### A table of crystals of space group C2/m with their volume per atom and density

We calculated the volume per atom and density for 7 crystals of space group C2/m with rev-vdW-DF2 in VASP 6.6.1. The results are given in the table. We obtained the mean atomic mass from the formula of each crystal, not from the calculations.

| crystal | mean atomic mass (u) | volume per atom (Å³) | density (g/cm³) |
|---|---|---|---|
| Ga6Te7Se2 | 98 | 25.642 | 6.3 |
| GeSn3Se8 | 88 | 25.433 | 5.8 |
| RhAsSe3 | 83 | 22.582 | 6.1 |
| Lu2O3 | 80 | 13.040 | 10.1 |
| MoN | 55 | 11.605 | 7.9 |
| B3SbN2 | 30 | 11.447 | 4.4 |
| CoC2S2N2 | 25 | 14.740 | 2.8 |

On the whole, the mean atomic mass was higher where the volume per atom was larger. Comparing CoC2S2N2 with MoN gave a counterexample. The volume per atom of CoC2S2N2, 14.740 Å³, was larger than that of MoN, 11.605 Å³, whereas its mean atomic mass, 25 u, was lower than the 55 u found for MoN.